For this exercise we take 11 crystals of three elements and tabulate their maximum zone-centre phonon frequency without LO shift, Fermi velocity and band gap. Every value was calculated with PBEsol, using GPAW.

| crystal | structure | max. phonon at Γ, no LO shift (cm⁻¹) | mean Fermi velocity (×10⁵ m/s) | band gap (eV) |
|---|---|---|---|---|
| MnRu2Si | Heusler | 308 | 3.0 | 0.000 |
| AlCuIr | half-Heusler | 280 | 4.9 | 0.000 |
| MgPtSb | half-Heusler | 241 | 8.1 | 0.000 |
| LiSc2Ru | Heusler | 397 | 4.0 | 0.000 |
| Lu2TlAg | Heusler | 104 | 3.1 | 0.000 |
| CoRuSi | half-Heusler | 314 | 2.4 | 0.000 |
| LiAgPd2 | Heusler | 344 | 3.3 | 0.000 |
| BeSnSe2 | R-3m | 298 | 5.4 | 0.000 |
| GaPt2Re | Heusler | 151 | 2.9 | 0.000 |
| KGaHg2 | F-43m | 163 | 8.7 | 0.000 |
| AuPd2Bi | Heusler | 135 | 7.9 | 0.000 |

- The highest maximum zone-centre phonon frequency without LO shift in the table belongs to LiSc2Ru, at 397 cm⁻¹, and the lowest to Lu2TlAg, at 104 cm⁻¹.
- Setting the maximum zone-centre phonon frequency without LO shift against the Fermi velocity, we find no consistent pattern in these crystals.
- Taking the 3 crystals that contain ruthenium on their own, we find a mean maximum zone-centre phonon frequency without LO shift of 340 cm⁻¹. For the remainder the mean is 214 cm⁻¹.